## The effective hole mass and effective electron mass of crystals of four elements

This table gives calculated values of the effective hole mass and effective electron mass for 6 crystals of four elements. The calculations were carried out with r2SCAN+D3(BJ)-ATM in the unnamed plane-wave code. All structures had first been relaxed using PBEsol, and these calculations start from the relaxed geometries. The mean atomic mass is not a result of the calculations. It follows directly from the chemical formula.

<table>
<tr><th>crystal</th><th>structure</th><th>mean atomic mass (u)</th><th>hole mass (mₑ)</th><th>electron mass (mₑ)</th></tr>
<tr><td>ZrHf2Si3N8</td><td>P1</td><td>46.0</td><td>1.62</td><td>1.042</td></tr>
<tr><td>SrCaAsI</td><td>Pmm2</td><td>82.4</td><td>0.90</td><td>0.325</td></tr>
<tr><td>NaLiGa2Se4</td><td>C222_1</td><td>60.7</td><td>0.65</td><td>0.294</td></tr>
<tr><td>MgZnHgTe3</td><td>C222_1</td><td>112.2</td><td>0.33</td><td>0.124</td></tr>
<tr><td>MgZnHgTe3</td><td>C222</td><td>112.2</td><td>0.26</td><td>0.113</td></tr>
<tr><td>AlGa2In2As5</td><td>R3m</td><td>77.1</td><td>0.11</td><td>0.045</td></tr>
</table>

The values of effective electron mass span the interval between AlGa2In2As5, at 0.045 mₑ, and ZrHf2Si3N8, at 1.042 mₑ. The order of the crystals by effective electron mass matches their order by effective hole mass in every case.